Below are the maximum atomic spin moment and volume per atom of 9 crystals that contain indium. None of these numbers are measured. They come from PBE calculations done in VASP 6.6.1. The mean atomic mass is listed for reference. It is fixed by the formula rather than computed.

\begin{tabular}{lrrr}
\hline
crystal & mean atomic mass (u) & max. spin moment of an atom (μB) & volume per atom (Å³) \\
\hline
Eu3InO (Pm-3m) & 117.34 & 6.59 & 25.5 \\
Mn5In4Ni10Sb (R-3m) & 72.13 & 3.58 & 13.8 \\
InCoNi21Si6 (F-43m) & 54.30 & 2.04 & 11.9 \\
Ga2In3Co10Si (Pm) & 68.83 & 1.70 & 12.9 \\
In6Co2CuAu3 (P2/m) & 121.77 & 0.94 & 20.8 \\
LaIn2Ni9 (P4/mbm) & 74.73 & 0.23 & 14.0 \\
Y11In9Co4 (Cmmm) & 93.63 & 0.02 & 23.7 \\
Al3In2Ni10 (Pnnm) & 59.83 & 0.00 & 12.5 \\
CaAl6In3Fe2 (P6/mmm) & 54.84 & 0.00 & 20.3 \\
\hline
\end{tabular}

Looking at the volume per atom, the range runs from 11.9 Å³ for InCoNi21Si6 up to 25.5 Å³ for Eu3InO. The mean atomic mass and the volume per atom broadly move together here. A higher mean atomic mass usually means a larger volume per atom, though not in every case. The trend does not hold everywhere. Mn5In4Ni10Sb has a higher mean atomic mass than CaAl6In3Fe2 (72.13 u vs. 54.84 u), and still its volume per atom (13.8 Å³) is smaller than that of CaAl6In3Fe2 (20.3 Å³).

Measured volumes are usually a little smaller than those from PBE, so its densities are usually slightly too low.